# Computed formation energy, density and mean nearest-neighbour distance for a set of crystals that contain aluminium

Calculated values of formation energy, density and mean nearest-neighbour distance are given for 20 crystals that contain aluminium. All calculations were carried out in MACE at the MACE-MPA-0 level.

```
crystal             formation energy (eV/atom)  density (g/cm³)  mean nearest-neighbour distance (Å)
Al2Ga4SbP5 (Cm)                         −0.408             3.81                                 2.40
TiAl8Au3 (C222)                         −0.153             6.62                                 2.72
TiAl2Cu (P4/mmm)                        −0.377             4.70                                 2.72
Al2Ga5BiO12 (R3)                        −2.133             6.43                                 1.95
AlPO4 (P3_121)                          −2.829             2.42                                 1.57
Al3CoAg (P3m1)                          −0.258             5.32                                 2.48
Lu4ScAl2GaO12 (R3)                      −3.327             7.54                                 2.01
Al4CuPt (P4/mmm)                        −0.350             5.93                                 2.55
Al3GaIn4P8 (P3m1)                       −0.378             3.78                                 2.44
Al3SbAs2 (Imm2)                         −0.359             3.87                                 2.50
Al4CuRu (R-3m)                          −0.280             4.52                                 2.52
ZrAlFe4 (F-43m)                         −0.301             7.02                                 2.56
AlW3 (Fm-3m)                             0.116            15.31                                 2.73
Al2Cd3HgPd2 (Pm)                        −0.236             8.55                                 2.69
BaAl2SnO6 (P4/mmm)                      −2.367             5.94                                 2.05
DyAlO3 (R-3c)                           −3.467             7.67                                 1.97
Al2GaN3 (Immm)                          −0.824             5.18                                 2.04
ScHf3Al12 (P4mm)                        −0.392             5.52                                 2.83
Al3SbAsP (Pmm2)                         −0.393             3.54                                 2.44
La2ScAlO6 (P2_1/c)                      −3.564             6.02                                 2.05
```

The highest formation energy in the table is found for AlW3 (0.116 eV/atom), the lowest for La2ScAlO6 (−3.564 eV/atom). For most crystals in the table, a larger mean nearest-neighbour distance is accompanied by a higher formation energy. Against this tendency, the formation energy of ScHf3Al12 (−0.392 eV/atom) is lower than that of Al3CoAg (−0.258 eV/atom), even though the mean nearest-neighbour distance of ScHf3Al12 (2.83 Å) is larger than that of Al3CoAg (2.48 Å). Although the mean nearest-neighbour distance is almost equal for Al2GaN3 and La2ScAlO6, at 2.04 Å and 2.05 Å, the formation energy differs markedly: −0.824 eV/atom for Al2GaN3 against −3.564 eV/atom for La2ScAlO6. The 6 crystals that contain oxygen have a mean formation energy of −2.948 eV/atom, the remaining ones a mean of −0.328 eV/atom.